### Table of electron affinity and band gap for single layers that contain sulfur

For 9 single layers that contain sulfur I calculated the electron affinity and band gap with rSCAN, using GPAW 26.7.0, and collected the results below. The geometries used here were relaxed with PBEsol first.

```
crystal    electron affinity (eV)  band gap (eV)
SnPbSeS                     2.969           1.31
Ge2SeS                      3.216           1.24
CrPS4                       4.881           1.24
CoPS4                       4.936           1.14
Zr2SeS3                     5.361           1.03
ZrHfSe2S2                   5.331           0.74
TaRhS4                      5.531           0.61
RhSbS4                      5.655           0.30
MnPS3                       5.100           0.25
```

The electron affinity runs from 2.969 eV for SnPbSeS up to 5.655 eV for RhSbS4. There is a rough inverse trend. A larger band gap usually comes with a smaller electron affinity. Zr2SeS3 and MnPS3 go against this. Zr2SeS3 has the larger band gap of the two (1.03 eV against 0.25 eV), yet its electron affinity is larger: 5.361 eV against 5.100 eV.